The table lists the substitution energy and density of states near the Fermi level of 15 zirconium-doped crystals, calculated with PBEsol in GPAW.

```
crystal     crystal structure                      defect  substitution energy (eV)  DOS within 0.4 eV of the Fermi level (states/eV per atom)
Ti2TaNbRu4               R-3m  Zr-doped, cell of 32 atoms                     −0.89                                                       1.03
Ta3B4                    Immm  Zr-doped, cell of 35 atoms                     −0.89                                                       0.26
TaNbC2                  P-6m2  Zr-doped, cell of 32 atoms                     −0.39                                                       0.37
HfAl2                P6_3/mmc  Zr-doped, cell of 36 atoms                     −0.29                                                       0.35
TiTaAl6                  Cmmm  Zr-doped, cell of 32 atoms                     −0.23                                                       0.30
Ti2NbAs2C                P3m1  Zr-doped, cell of 24 atoms                     −0.11                                                       0.59
HfNbAlC                 P-3m1  Zr-doped, cell of 32 atoms                      0.03                                                       0.35
HfTi3CN                  Amm2  Zr-doped, cell of 24 atoms                      0.06                                                       0.58
NbCo3              Cu3Au type  Zr-doped, cell of 32 atoms                      0.08                                                       1.10
ScTaB4                   Pmmm  Zr-doped, cell of 24 atoms                      0.11                                                       0.14
TiNbSi4                  F222  Zr-doped, cell of 36 atoms                      0.13                                                       0.27
TiNiSi2                P4/mmm  Zr-doped, cell of 32 atoms                      0.24                                                       0.50
CaCu5                  P6/mmm  Zr-doped, cell of 36 atoms                      0.52                                                       0.44
TiW2                CdI2 type  Zr-doped, cell of 27 atoms                      0.65                                                       0.90
Ti5Si3C              P6_3/mcm  Zr-doped, cell of 36 atoms                      0.65                                                       0.57
```

The density of states near the Fermi level ranges from 0.14 states/eV per atom for Zr-doped ScTaB4 to 1.10 states/eV per atom for Zr-doped NbCo3. There is no evident relation between substitution energy and density of states near the Fermi level in these data.

All defects are neutral. Their energies refer to exchange of atoms with the pure elements.